Crystals of space group P-6: formation energy and lattice parameter c

What follows are the calculated formation energy and lattice parameter c of 10 crystals of space group P-6. The method was PW91, and the program was SIESTA 5.4.2. A calculation does not prove that a crystal can be made. Some of the crystals here exist only on paper.

\begin{tabular}{lrr}
\hline
crystal & formation energy (eV/atom) & c (Å) \\
\hline
TaNbN2 & -1.4458 & 5.85 \\
TiMoN2 & -1.2612 & 5.63 \\
Ba2CuS3 & -1.2332 & 4.67 \\
NbMoN2 & -0.9216 & 5.80 \\
TaCrN2 & -0.9054 & 5.58 \\
Ti3Pt3Si2Ge & -0.8852 & 3.77 \\
Ti3Ir3Si2Ge & -0.8847 & 3.80 \\
Ba2CuTe3 & -0.8383 & 5.22 \\
Ti3Ni3Si2Ge & -0.7522 & 3.69 \\
Ti3Co3Si2Ge & -0.7100 & 3.71 \\
\hline
\end{tabular}

The lattice parameter c spans a range from 3.69 Å for Ti3Ni3Si2Ge to 5.85 Å for TaNbN2. There is a clear tendency here. The lattice parameter c is usually smaller when the formation energy is higher. The tendency does not hold for TaCrN2 and Ba2CuS3. Of the two, TaCrN2 has the higher formation energy, at -0.9054 eV/atom compared with -1.2332 eV/atom. But its lattice parameter c of 5.58 Å is larger than the 4.67 Å of Ba2CuS3. The 4 crystals that contain germanium have a mean lattice parameter c of 3.74 Å. The others average 5.46 Å.